The effective electron mass, minimum direct gap and mean nearest-neighbour distance of 7 crystals of three elements, calculated at the PBE level with Quantum ESPRESSO, are listed in the table.

| crystal | electron mass (mₑ) | minimum direct gap (eV) | mean nearest-neighbour distance (Å) |
|---|---|---|---|
| SrBrF (P4/nmm) | 0.334 | 5.01 | 2.7696 |
| AlGa3O6 (R3) | 0.262 | 3.21 | 1.9269 |
| MgTiO3 (cubic perovskite) | 0.314 | 2.23 | 2.0738 |
| MgHfO3 (I4/mcm) | 0.326 | 2.09 | 2.1078 |
| YAlN2 (I4_1/amd) | 0.352 | 1.16 | 2.0482 |
| Zr3HfS8 (P1) | 0.656 | 1.03 | 2.5436 |
| MnGa2O4 (spinel) | 0.258 | 0.93 | 2.0305 |

The upper end of the mean nearest-neighbour distance range is occupied by SrBrF (2.7696 Å) and the lower end by AlGa3O6 (1.9269 Å). Crystals with a larger mean nearest-neighbour distance tend to show a larger effective electron mass as well. This tendency is not followed by MgHfO3 and YAlN2. Although the mean nearest-neighbour distance of MgHfO3 is larger (2.1078 Å against 2.0482 Å), its effective electron mass of 0.326 mₑ is smaller than the 0.352 mₑ of YAlN2.